Calculated outward shift of the neighbours and defect formation energy of point defects in crystals that contain carbon

The table below gives the outward shift of the neighbours and defect formation energy of 15 point defects in crystals that contain carbon, calculated with SevenNet-l3i5 in SevenNet 0.13.0.

```
crystal     crystal structure                                                                     defect  mean outward shift of neighbours (Å)  defect formation energy (eV)
Si3Ge2C                  P3m1                                         Si-on-C antisite, cell of 24 atoms                                   0.3                        -0.709
Nb3WC4                  Pm-3m                                 C vacancy (next to 6 Nb), cell of 31 atoms                                   0.1                        -0.201
WMo4C5                   Amm2                           W-on-Mo antisite (site 1 of 2), cell of 30 atoms                                   0.0                        -0.123
TaC                 NiAs type                                                C vacancy, cell of 35 atoms                                   0.1                         0.151
Si4Ge3C                   R3m                                 Si vacancy (site 2 of 4), cell of 31 atoms                                   0.2                         1.605
Ti4Al2WC3                 R3m                 W-on-Al antisite (next to 6 Al and 6 Ti), cell of 40 atoms                                   0.0                         1.839
Nb2AlC               P6_3/mmc                                                C vacancy, cell of 31 atoms                                   0.0                         2.026
TaWCN                    Pmm2                                                W vacancy, cell of 31 atoms                                   0.1                         2.033
Si3SnC4                 P-43m                                        Sn-on-Si antisite, cell of 64 atoms                                   0.2                         2.450
B4C                      R-3m                                  B vacancy (next to 6 B), cell of 59 atoms                                   0.0                         2.897
Hf4Nb2C3N3                 Pm                                  N vacancy (site 1 of 3), cell of 23 atoms                                   0.0                         2.950
SiC                    I4/mmm  Si-on-C antisite, +2% biaxial strain in the (001) plane, cell of 32 atoms                                   0.2                         3.673
Nb4CN3                     Cm                         Nb vacancy (next to 3 C and 3 N), cell of 23 atoms                                   0.1                         4.056
Ti3VSi2C2                P3m1                                 Ti vacancy (site 2 of 3), cell of 31 atoms                                   0.1                         4.328
HfC                  P6_3/mmc                                               Hf vacancy, cell of 31 atoms                                   0.1                         6.762
```

In the table, the Hf vacancy in HfC has the highest defect formation energy and the Si-on-C antisite in Si3Ge2C the lowest defect formation energy, with values of 6.762 eV and -0.709 eV respectively. Across these crystals, the outward shift of the neighbours and the defect formation energy vary without any clear relation to each other. The mean defect formation energy is 0.887 eV for the 4 crystals that contain tungsten, against 2.744 eV for the rest. The defect energies are for neutral defects, with atoms exchanged with the pure elements.